Computed mean nearest-neighbour distance, density of states near the Fermi level and density for crystals that contain titanium

Calculation setup: HSE06, code unnamed. The table gives mean nearest-neighbour distance, density of states near the Fermi level and density for 8 crystals that contain titanium. The average atomic mass column is taken from the chemical formula, not computed.

\begin{tabular}{lrrrrr}
\hline
crystal & structure & mean nearest-neighbour distance (Å) & DOS within 0.2 eV of the Fermi level (states/eV per atom) & density (g/cm³) & mean atomic mass (u) \\
\hline
TiSe2 & P4\_2/mnm & 2.48 & 0.051 & 5.06 & 68.60 \\
Ti3NO2 & P-3m1 & 2.10 & 0.323 & 5.51 & 31.60 \\
Ti2N & rutile & 2.06 & 0.349 & 5.03 & 36.58 \\
HfTi2WSi4 & Pm & 2.48 & 0.366 & 7.95 & 71.30 \\
TiMo7 & P4/mmm & 2.71 & 0.405 & 9.71 & 89.94 \\
TiSi & NiAs type & 2.65 & 0.411 & 4.30 & 37.98 \\
TiAl5 & C2/m & 2.76 & 0.472 & 3.13 & 30.46 \\
Ti5Se4 & I4/m & 2.58 & 0.534 & 5.76 & 61.69 \\
\hline
\end{tabular}

- The highest density of states near the Fermi level in the table belongs to Ti5Se4 (0.534 states/eV per atom), the lowest to TiSe2 (0.051 states/eV per atom).
- Density of states near the Fermi level tends to follow mean nearest-neighbour distance: the entries with a larger mean nearest-neighbour distance mostly show a higher density of states near the Fermi level.
- TiSe2 goes against this: its mean nearest-neighbour distance is larger than that of Ti2N (2.48 Å against 2.06 Å), yet its density of states near the Fermi level is lower (0.051 states/eV per atom against 0.349 states/eV per atom).